Point defects in crystals that contain nickel and their computed gap between filled and empty levels and maximum atomic spin moment

The table below covers 8 point defects in crystals that contain nickel. For each one it gives the gap between filled and empty levels and maximum atomic spin moment as I computed them with LDA in CP2K. The crystal structures come from a prior r2SCAN relaxation.

```json
[
  {"crystal": "RbNiCl3", "crystal structure": "P6_3/mmc", "defect": "Co-doped, cell of 30 atoms", "gap between filled and empty levels (eV)": 0.2, "max. spin moment of an atom (μB)": 2.491},
  {"crystal": "NiMoO4", "crystal structure": "P2/c", "defect": "Ga-doped, cell of 24 atoms", "gap between filled and empty levels (eV)": 0.0, "max. spin moment of an atom (μB)": 1.347},
  {"crystal": "NiCO3", "crystal structure": "R-3c", "defect": "Zn-doped, cell of 40 atoms", "gap between filled and empty levels (eV)": 1.3, "max. spin moment of an atom (μB)": 1.511},
  {"crystal": "MgNiO3", "crystal structure": "R-3", "defect": "H interstitial, cell of 41 atoms", "gap between filled and empty levels (eV)": 0.5, "max. spin moment of an atom (μB)": 0.708},
  {"crystal": "NiBr2", "crystal structure": "–", "defect": "Te-doped, sheet, cell of 36 atoms", "gap between filled and empty levels (eV)": 0.0, "max. spin moment of an atom (μB)": 1.305},
  {"crystal": "Mg6NiO8", "crystal structure": "Fm-3m", "defect": "Mg interstitial, cell of 31 atoms", "gap between filled and empty levels (eV)": 0.1, "max. spin moment of an atom (μB)": 0.778},
  {"crystal": "Ni20Sn3B6", "crystal structure": "Fm-3m", "defect": "Ni vacancy (14-fold site), cell of 28 atoms", "gap between filled and empty levels (eV)": 0.0, "max. spin moment of an atom (μB)": 0.000},
  {"crystal": "GeNi2O4", "crystal structure": "spinel", "defect": "Pb-doped, cell of 28 atoms", "gap between filled and empty levels (eV)": 0.0, "max. spin moment of an atom (μB)": 1.518}
]
```

I can't see any clear relation between the maximum atomic spin moment and the gap between filled and empty levels in this table. The maximum atomic spin moment of Zn-doped NiCO3 (1.511 μB) is very close to that of Pb-doped GeNi2O4 (1.518 μB). Their gap between filled and empty levels is not: I get 1.3 eV and 0.0 eV.